### Crystals of four elements: effective electron mass and effective hole mass

Calculated with GLLB-SC in GPAW 26.7.0, the effective electron mass and effective hole mass of 12 crystals of four elements are collected in the table below. Structures used here come from an earlier relaxation with r2SCAN. Unlike the other columns, the mean atomic mass comes directly from the formula.

\begin{tabular}{lrrrr}
\hline
crystal & structure & mean atomic mass (u) & electron mass (mₑ) & hole mass (mₑ) \\
\hline
Cd4TeSe2S & Pmm2 & 95.91 & 0.100 & 0.26 \\
BeCd5SeS5 & Cm & 67.53 & 0.188 & 0.53 \\
Y2TaNbO8 & P2 & 48.30 & 5.003 & 2.01 \\
MgCd2Se2S & P2\_1 & 73.19 & 0.191 & 0.50 \\
Mg2Zn2SeS3 & P3m1 & 44.32 & 0.229 & 0.47 \\
Be3Cd3SeS5 & P3m1 & 50.29 & 0.283 & 0.66 \\
Mg2SiGeP4 & I-4 & 34.15 & 0.616 & 0.40 \\
ZrHfTi2O8 & I-4 & 41.12 & 6.238 & 2.05 \\
ZnCd2WN4 & Pc & 66.26 & 0.688 & 1.39 \\
MgCd5SeS5 & Cm & 68.80 & 0.188 & 0.56 \\
ZnPbSeS & Pmm2 & 95.90 & 0.340 & 0.59 \\
Mg4Cd4Te5Se3 & Pm & 88.86 & 0.178 & 0.44 \\
\hline
\end{tabular}

Effective electron mass ranges from 0.100 mₑ for Cd4TeSe2S to 6.238 mₑ for ZrHfTi2O8. Crystals with a larger effective electron mass mostly have a larger effective hole mass as well. Mg2SiGeP4 and MgCd5SeS5 go against this tendency. The effective electron mass of Mg2SiGeP4 is larger (0.616 mₑ against 0.188 mₑ), but its effective hole mass is smaller (0.40 mₑ against 0.56 mₑ). Averaged over the 8 crystals that contain selenium, the effective electron mass is 0.212 mₑ. For the rest it is 3.136 mₑ.

Whether every crystal listed here can actually be made is not settled by these calculations. Some are known only on paper.